## Calculated mean nearest-neighbour distance and formation energy for crystals of three elements

Below are mean nearest-neighbour distance and formation energy for 16 crystals of three elements. All numbers come from PBEsol calculations run in VASP 6.6.1.

| crystal | structure | mean nearest-neighbour distance (Å) | formation energy (eV/atom) |
|---|---|---|---|
| Al2H2C | I-4m2 | 1.8084 | 0.1566 |
| Al3InC3 | P-6m2 | 2.0183 | 0.3233 |
| TiMo3N4 | Pm-3m | 2.1363 | -0.6923 |
| Li4S3O | P3m1 | 2.1923 | -1.0567 |
| In4PN3 | P3m1 | 2.2043 | 0.0421 |
| Fe3RuW2 | Ama2 | 2.4494 | 0.0078 |
| RbAuCl4 | P2_1/c | 2.4551 | -0.9832 |
| Hf5Pt3Si8 | Pm | 2.5174 | -0.7022 |
| Ce2NiSi3 | P-6m2 | 2.5538 | -0.7485 |
| Al6PdPt5 | C2/m | 2.6214 | -0.9462 |
| PdSbTe | P2_13 | 2.6960 | -0.4009 |
| Sc2CoSn | P4/mmm | 2.7975 | -0.4936 |
| Ge3PbSe4 | Pm-3m | 2.8600 | -0.2634 |
| Cd3PbSe4 | Pm-3m | 2.8778 | -0.4505 |
| SrCaSn | Pnma | 3.2541 | -0.7165 |
| Ca2Sn5Pb | Pmmm | 3.3166 | -0.4456 |

Within this set, the formation energy cannot be read off from the mean nearest-neighbour distance. The mean nearest-neighbour distance hardly separates Li4S3O (2.1923 Å) from In4PN3 (2.2043 Å), yet the formation energy does: -1.0567 eV/atom against 0.0421 eV/atom.